# Density, formation energy and volume per atom of crystals of space group P6_3/mmc from calculation

Covered here: 8 crystals of space group P6_3/mmc, each with its density, formation energy and volume per atom as calculated by PBEsol in VASP.

| crystal | density (g/cm³) | formation energy (eV/atom) | volume per atom (Å³) |
|---|---|---|---|
| KBeSb | 3.5 | -0.22 | 27.094 |
| NaS | 2.1 | -0.84 | 21.576 |
| Ag3P | 8.7 | 0.14 | 16.989 |
| Zr2AgC | 7.5 | -0.50 | 16.820 |
| NiAs | 6.7 | -0.02 | 16.549 |
| Hf2AlC | 10.1 | -0.75 | 16.275 |
| Ga2Re | 11.4 | 0.33 | 15.818 |
| Ni3P | 8.4 | -0.32 | 10.275 |

In general, a higher density goes with a smaller volume per atom in this table. Ag3P and NiAs run against this tendency: Ag3P has the higher density of the two (8.7 g/cm³ against 6.7 g/cm³), yet its volume per atom is larger (16.989 Å³ against 16.549 Å³).

For Ag3P, the larger volume per atom does not make it the less dense crystal. Its atoms average 88.6 u, compared with 66.8 u for NiAs, and density is mean atomic mass divided by volume per atom. That settles which of the two is denser. The comparison of Hf2AlC with Ni3P runs against the tendency too: density is 10.1 g/cm³ for Hf2AlC and 8.4 g/cm³ for Ni3P, so Hf2AlC has the higher density, but volume per atom is 16.275 Å³ for Hf2AlC and 10.275 Å³ for Ni3P, which makes it larger for Hf2AlC. The higher density of Hf2AlC comes from its heavier atoms, 99.0 u on average against 51.8 u for Ni3P. Density is mean atomic mass over volume per atom, and the mass difference outweighs the larger volume per atom of Hf2AlC.